# Table of volume per atom and band gap: crystals of space group P-3m1

Calculated values of volume per atom and band gap are given below for 6 crystals of space group P-3m1. All calculations used r2SCAN+D3(BJ)-ATM and were run in the unnamed plane-wave code.

```
crystal	volume per atom (Å³)	band gap (eV)
Y2O3	13.4	4.70
CdH2O2	9.8	2.31
Al2SeS2	22.4	0.98
Al3Pt2	15.8	0.00
Ga2SeS2	22.6	0.00
In2SeS2	27.3	0.00
```

There is a general tendency for the band gap to be smaller where the volume per atom is larger. This does not hold for every pair. Y2O3 has the larger volume per atom (13.4 Å³ against 9.8 Å³ for CdH2O2), yet its band gap is larger: 4.70 eV against 2.31 eV. The 3 crystals that contain sulfur have a mean band gap of 0.33 eV, against 2.34 eV for the remainder.